This table holds calculated density, band gap and lattice parameter a for 9 crystals of space group P-31m that contain oxygen. The calculations used r2SCAN as implemented in VASP. The mean atomic mass is not a calculated result. It follows from the formula.

```
crystal     mean atomic mass (u)  density (g/cm³)  band gap (eV)  a (Å)
Mn6O                          49             8.26            0.0   4.54
SrW2O6                        61             7.10            0.0   5.38
Li3AlGa2O6                    24             4.48            5.4   4.93
LiGaPb2O6                     59             8.25            0.0   5.39
SrAs2O6                       37             4.92            4.3   4.88
BaW2O6                        67             7.14            0.0   5.42
MgW2O6                        54             8.08            0.0   4.98
BaMo2O6                       47             5.12            0.0   5.36
CaW2O6                        56             7.13            0.0   5.11
```

Where the density is higher, the band gap is usually smaller. MgW2O6 8.08 g/cm³, CaW2O6 7.13 g/cm³, SrW2O6 7.10 g/cm³, BaW2O6 7.14 g/cm³: one element replaced down the group, the density not monotonic. Mn6O has the highest density in the table (8.26 g/cm³), and Li3AlGa2O6 has the lowest density (4.48 g/cm³).